## Table of crystals that contain zinc with mean nearest-neighbour distance and density

We calculate mean nearest-neighbour distance and density for 9 crystals that contain zinc with SevenNet-0, running SevenNet 0.13.0, and list the results below. We take the mean atomic mass from the formula, not from the calculations.

```
crystal           mean atomic mass (u)  mean nearest-neighbour distance (Å)  density (g/cm³)
Mg2ZnO3 (C2/m)                    27.0                                 2.12            4.570
CaZnF4 (P4/mmm)                   30.2                                 2.26            4.056
TiZn2SnO6 (R3)                    39.3                                 1.98            5.771
ZnGeAsP (R3m)                     61.0                                 2.41            4.591
ZnGeAs2 (R3m)                     72.0                                 2.45            5.033
ZnAg (CsCl type)                  86.6                                 2.77            8.830
Zn3Te2Se (I-4m2)                  88.4                                 2.60            5.331
Zn5CdSb4 (P-42m)                  92.6                                 2.76            5.729
ZnNiTe2 (P-3m1)                   94.8                                 2.68            7.585
```

The table shows the mean atomic mass mostly following the mean nearest-neighbour distance: larger mean nearest-neighbour distance, higher mean atomic mass. ZnAg and ZnNiTe2 do not fit the tendency. With the larger mean nearest-neighbour distance (2.77 Å against 2.68 Å), ZnAg still has the lower mean atomic mass (86.6 u against 94.8 u). Among these crystals, ZnAg shows the largest mean nearest-neighbour distance (2.77 Å), while TiZn2SnO6 shows the smallest (1.98 Å).